The rows hold 15 crystals that contain cobalt. Their minimum optical phonon frequency, elastic constant C44, elastic constant C11 and elastic constant C12 are calculated values, obtained with EAM in LAMMPS.

<table>
<tr><th>crystal</th><th>min. optical phonon at Γ (cm⁻¹)</th><th>C44 (GPa)</th><th>C11 (GPa)</th><th>C12 (GPa)</th></tr>
<tr><td>CoCu (I4_1/amd)</td><td>191</td><td>97.42</td><td>185.85</td><td>121.0</td></tr>
<tr><td>Co2Cu (I4/mmm)</td><td>161</td><td>94.49</td><td>266.55</td><td>67.0</td></tr>
<tr><td>AlFeCo3Pd3 (P-4m2)</td><td>108</td><td>77.23</td><td>193.04</td><td>144.4</td></tr>
<tr><td>Co6PdPt (P4/mmm)</td><td>104</td><td>89.86</td><td>224.89</td><td>167.1</td></tr>
<tr><td>FeCoNiPt (P4/mmm)</td><td>95</td><td>102.18</td><td>250.93</td><td>140.5</td></tr>
<tr><td>Co3Ni3Pt2 (P-4m2)</td><td>92</td><td>93.60</td><td>242.34</td><td>179.2</td></tr>
<tr><td>FeCoNi2 (P-3m1)</td><td>91</td><td>57.56</td><td>255.22</td><td>144.9</td></tr>
<tr><td>Fe4Co3Pd (Im-3m)</td><td>80</td><td>118.67</td><td>220.34</td><td>167.0</td></tr>
<tr><td>Zr4CoAg (I422)</td><td>75</td><td>38.32</td><td>124.71</td><td>124.1</td></tr>
<tr><td>AlCoPt2 (R3m)</td><td>60</td><td>53.54</td><td>307.57</td><td>171.3</td></tr>
<tr><td>CoCu5 (P-3m1)</td><td>54</td><td>43.51</td><td>230.80</td><td>101.7</td></tr>
<tr><td>Co2Cu2Pt (R3m)</td><td>51</td><td>45.56</td><td>239.48</td><td>120.6</td></tr>
<tr><td>Co5Ni2Cu (P3m1)</td><td>50</td><td>58.34</td><td>268.00</td><td>143.2</td></tr>
<tr><td>Co3Ni2Pd5 (P3m1)</td><td>31</td><td>44.40</td><td>258.69</td><td>152.3</td></tr>
<tr><td>Ti2Co3Ag (R-3m)</td><td>-32</td><td>45.02</td><td>231.72</td><td>121.6</td></tr>
</table>

The minimum optical phonon frequency ranges from -32 cm⁻¹ for Ti2Co3Ag to 191 cm⁻¹ for CoCu. Where the elastic constant C44 is higher, the minimum optical phonon frequency is mostly higher too. Fe4Co3Pd and AlFeCo3Pd3 go against this. Fe4Co3Pd has the higher elastic constant C44 (118.67 GPa against 77.23 GPa) but the lower minimum optical phonon frequency (80 cm⁻¹ against 108 cm⁻¹). Co5Ni2Cu and Zr4CoAg likewise go against the tendency. With 58.34 GPa, Co5Ni2Cu has the higher elastic constant C44 of the two. Zr4CoAg has 38.32 GPa. Yet the minimum optical phonon frequency of Co5Ni2Cu, 50 cm⁻¹, is lower than that of Zr4CoAg, 75 cm⁻¹. Where the table gives a negative frequency, that mode is imaginary. So the structure is not stable in the form shown.